Calculated band gap and ionisation energy of films with (110) faces that contain germanium

The data set covers 6 films with (110) faces that contain germanium. For each of them the table gives the band gap and ionisation energy, calculated with PBEsol in CP2K.

\begin{tabular}{lrrrr}
\hline
crystal & crystal structure & film & band gap (eV) & ionisation energy (eV) \\
\hline
SiGeO4(110) & I4\_1md & 4.3 Å & 3.16 & 8.83 \\
GeS2(110) & I-42d & 13.8 Å & 1.91 & 6.33 \\
CdGeAs2(110) & I-42d & 8.4 Å & 0.55 & 4.81 \\
HfPtGe(110) & half-Heusler & 4.3 Å & 0.20 & 4.28 \\
SiGe(110) & zinc blende & 9.8 Å, H-capped & 1.10 & 4.54 \\
SiGe3(110) & C2/m & 3.8 Å, H-capped & 2.62 & 5.49 \\
\hline
\end{tabular}

Crystals with a higher ionisation energy mostly have a larger band gap as well. This does not hold for GeS2(110) and SiGe3(110): GeS2(110) has the higher ionisation energy of the two, 6.33 eV against 5.49 eV, and still the smaller band gap, 1.91 eV against 2.62 eV. For the 3 crystals that contain silicon, the band gap averages 2.29 eV, against 0.89 eV for the remaining ones. Of all the crystals here, SiGeO4(110) has the largest band gap (3.16 eV) and HfPtGe(110) the smallest band gap (0.20 eV).